Volume per atom and density of crystals of three elements

For 13 crystals of three elements I give here the volume per atom and density. The values come from my own calculations with r2SCAN, run in VASP. Of the quantities listed, only the mean atomic mass is not a calculated value, because it is given by the formula.

```
crystal      structure  volume per atom (Å³)  density (g/cm³)  mean atomic mass (u)
CuWO4              P-1                 11.13             7.74                  51.9
MgTi4O8           R-3m                 11.25             3.90                  26.4
Zn3CuO4             Cm                 11.77             5.71                  40.5
NbTlF8            Amm2                 13.45             5.55                  44.9
ZrTiNb           P-6m2                 19.27             6.66                  77.3
LiInSi    half-Heusler                 20.15             4.12                  49.9
Mg3ZnS4             Cm                 21.82             2.54                  33.3
Ga3AlAs4         P-43m                 22.77             4.88                  67.0
Si3Sn6C             Cm                 25.69             5.23                  80.9
Cd2SeS          P6_3mc                 27.15             5.14                  84.0
SiGe3Sn4          P3m1                 28.40             5.27                  90.1
NaBiTe2         P4/mmm                 31.73             6.37                 121.8
Sr2AgPt            R3m                 35.26             5.63                 119.5
```

A higher mean atomic mass mostly goes with a larger volume per atom in this table. The tendency does not hold for CuWO4 and Mg3ZnS4: with 51.9 u the mean atomic mass of CuWO4 is higher than the 33.3 u of Mg3ZnS4, while the volume per atom of CuWO4, 11.13 Å³, is smaller than that of Mg3ZnS4, 21.82 Å³.